### Maximum gap near the Fermi level and change in volume per atom across point defects in crystals that contain germanium

For 13 point defects in crystals that contain germanium, the maximum gap near the Fermi level and change in volume per atom given below were calculated at the PBEsol level using GPAW.

```
crystal     crystal structure                                                            defect  max. gap near the Fermi level (eV)  change in volume (%)
Si3GeC2                    C2                                                            25% As                                 0.2                  −0.5
Si7Ge5                     R3                                        Sn-doped, cell of 24 atoms                                 0.2                   1.9
SiGe                       Cm                                        In-doped, cell of 30 atoms                                 0.3                   1.7
Si5Ge                      Cm                                                          16.7% Sb                                 0.3                   1.0
Si3Ge2                   C2/m                                        Ga-doped, cell of 30 atoms                                 0.3                   0.1
SiGe2                    F222  P-doped, −1% biaxial strain in the (110) plane, cell of 30 atoms                                 0.3                   0.2
Si5Ge3                   Pmm2                                        Sb-doped, cell of 32 atoms                                 0.3                   1.1
Si3Ge                     R3m                  2.08% Ga, +1% biaxial strain in the (0001) plane                                 0.3                   0.1
GeC               zinc blende                                                           6.25% P                                 0.9                   3.4
ZrHfTiGeO8                 Pm                                                           6.25% N                                 1.0                   0.7
ZrPtGe           half-Heusler                                        Ir-doped, cell of 24 atoms                                 1.2                   0.0
GeSnO4                P-42_1m                                        Al-doped, cell of 24 atoms                                 1.5                  −3.0
Si3Ge3N8                   C2                                        In-doped, cell of 28 atoms                                 2.1                   4.3
```

Of all entries, the change in volume per atom is largest for In-doped Si3Ge3N8, at 4.3 %, and smallest for Al-doped GeSnO4, at −3.0 %. For these crystals, maximum gap near the Fermi level and change in volume per atom vary largely independently of one another.